The shear modulus and formation energy below were calculated for 20 crystals that contain platinum with SevenNet-0, using SevenNet 0.13.0.

| crystal | structure | shear modulus (GPa) | formation energy (eV/atom) |
|---|---|---|---|
| Co2PtSi6 | I4/mmm | 12 | -0.4688 |
| La2GaPt2As | Imm2 | 16 | -1.1881 |
| HoPtBi | P4_2/mmc | 21 | -0.8436 |
| Al6CuPt2 | I4/mmm | 25 | -0.6999 |
| TaMnAlPt | F-43m | 27 | -0.5990 |
| NiPtSi | I-4m2 | 28 | -0.6076 |
| FeNi3Pd3Pt | P-4m2 | 30 | -0.0339 |
| NaMgPt4 | P-6 | 31 | -0.3773 |
| SrNiPt | Imma | 32 | -0.4070 |
| PdPtSi | half-Heusler | 40 | -0.7186 |
| TaAgPt3 | Cm | 43 | -0.4271 |
| MnFe7Pt8 | Cmmm | 47 | -0.1823 |
| Ni2PdPt | Pmm2 | 48 | -0.0438 |
| YFeNi3Pt | P-6m2 | 51 | -0.3809 |
| MnFe2Pt | P3m1 | 51 | 0.1065 |
| Fe6Co2Ni3Pt | Pm | 52 | -0.0649 |
| CoPtRu2Si4 | Pm | 58 | -0.6506 |
| Fe7CoPt8 | Cmmm | 59 | -0.1797 |
| Ni3Pd2Pt3 | P4mm | 63 | 0.0490 |
| Co4PdPt2Ir | P2/c | 67 | 0.0136 |

The shear modulus is mostly higher where the formation energy is higher. Against this tendency, the formation energy of FeNi3Pd3Pt exceeds that of CoPtRu2Si4 (-0.0339 eV/atom against -0.6506 eV/atom), while its shear modulus is lower: 30 GPa against 58 GPa. The shear modulus is highest for Co4PdPt2Ir, at 67 GPa, and lowest for Co2PtSi6, at 12 GPa.